# Table of elastic constant C33, mean nearest-neighbour distance and Young's modulus, crystals that contain tin

For 15 crystals that contain tin, the elastic constant C33, mean nearest-neighbour distance and Young's modulus were calculated with PBEsol in the unnamed plane-wave code. The values are given below.

```
crystal     structure  C33 (GPa)  mean nearest-neighbour distance (Å)  Young's modulus (GPa)
Sn5Te4Se       I4/mmm      134.0                                 3.07                  71.71
Sn4Te3Se          R3m       50.9                                 2.97                  59.55
SnTe              R3m       69.5                                 3.13                  75.91
NaGaSnS4          I-4       22.1                                 2.37                  25.79
Ge2SnN4           R3m      430.8                                 1.98                 311.99
SiSn5           P-3m1       84.4                                 2.71                  58.86
Si14SnC         P-42m      151.8                                 2.23                 143.29
InCuSn2        P4/mmm       63.5                                 3.15                  19.14
GeSn         wurtzite      116.5                                 2.64                  79.56
CdAg2SnTe4      I-42m       55.0                                 2.75                  36.56
Sn2TeS3          R-3m       80.5                                 2.64                  50.21
ZrSn3S8          R-3m       77.5                                 2.57                  60.53
SiSn4            R-3m       90.5                                 2.69                  61.93
Sn4Pb           I-4m2       54.3                                 2.86                  45.07
Mg2SiSnN4         I-4      184.7                                 1.88                 195.68
```

A higher elastic constant C33 tends to go with a higher Young's modulus, though not in every case. An exception is SiSn5: its elastic constant C33 is higher than that of SnTe (84.4 GPa against 69.5 GPa), yet its Young's modulus is lower (58.86 GPa against 75.91 GPa). Ge2SnN4 has the highest Young's modulus (311.99 GPa) and InCuSn2 the lowest Young's modulus (19.14 GPa).